**Results for films that contain niobium: surface energy and mean nearest-neighbour distance**

The following 7 films that contain niobium were calculated with PET-OMAD-S. The program was UPET 0.3.1. The table shows their surface energy and mean nearest-neighbour distance.

```
crystal	crystal structure	film	surface energy (J/m²)	mean nearest-neighbour distance (Å)
HfTa2Nb2C5(010)	Cm	6.7 Å	1.7	2.170
NbSiC2(11-20)	P6_3mc	4.8 Å	1.9	1.876
TaNb(010)	Cmmm	11.6 Å	2.3	2.776
HfNbAlC(10-10)	P-3m1	5.5 Å	2.4	2.297
Nb8In(100)	I4/mmm	4.9 Å	2.6	2.714
Nb2C(11-20)	CdI2 type	6.3 Å	3.1	2.102
Ta2Nb2C3(11-20)	R3m	7.8 Å	3.4	2.102
```

For these crystals, the surface energy and the mean nearest-neighbour distance appear to be unrelated. Of all entries, TaNb(010) has the largest mean nearest-neighbour distance (2.776 Å). At the other end stands NbSiC2(11-20), with 1.876 Å.